### Formation energy and volume per atom of crystals that contain zirconium

Using SevenNet 0.13.0 with SevenNet-l3i5, we computed the formation energy and volume per atom of 12 crystals that contain zirconium. The table summarizes the results. The mean atomic mass is not a calculated result but follows from the formula.

| crystal | structure | mean atomic mass (u) | formation energy (eV/atom) | volume per atom (Å³) |
|---|---|---|---|---|
| LuZrAu2Pt2 | Cm | 175.0 | -0.9716 | 19.098 |
| ZrHf3N4 | Pm-3m | 85.3 | -1.7725 | 11.811 |
| Zr4Pt3RuSi4 | Pm | 97.0 | -1.1079 | 16.574 |
| Zr2HfSnO8 | I-4 | 50.6 | -2.9087 | 11.747 |
| KLaZr2O6 | I-42m | 45.6 | -3.1332 | 14.316 |
| BaZrO3 | Imma | 55.3 | -3.2322 | 15.397 |
| Zr3HfO8 | P4/mmm | 48.3 | -3.3240 | 11.262 |
| BaZrAg2Te4 | Cmm2 | 119.3 | -0.7572 | 35.866 |
| Cs2ZrZn3F12 | R-3m | 43.4 | -2.8709 | 17.803 |
| ZrHfW4 | F-43m | 167.5 | -0.1846 | 18.642 |
| Zr2HfSiN4 | Pmm2 | 55.6 | -1.1698 | 11.307 |
| ZrPtSi | Pnma | 104.8 | -1.1661 | 16.634 |

On the whole, entries whose mean atomic mass is higher also show a higher formation energy. Despite a mean atomic mass of 55.3 u, higher than the 43.4 u of Cs2ZrZn3F12, BaZrO3 has a formation energy of -3.2322 eV/atom, which is lower than the -2.8709 eV/atom of Cs2ZrZn3F12. The mean atomic mass of BaZrO3 is 55.3 u and that of Zr2HfSiN4 is 55.6 u, nearly equal, but the formation energies differ clearly, -3.2322 eV/atom versus -1.1698 eV/atom. Taken as a group, the 4 crystals that contain oxygen have a mean formation energy of -3.1495 eV/atom, while the others have one of -1.2501 eV/atom. Of all entries, ZrHfW4 has the highest formation energy, at -0.1846 eV/atom, and Zr3HfO8 the lowest, at -3.3240 eV/atom.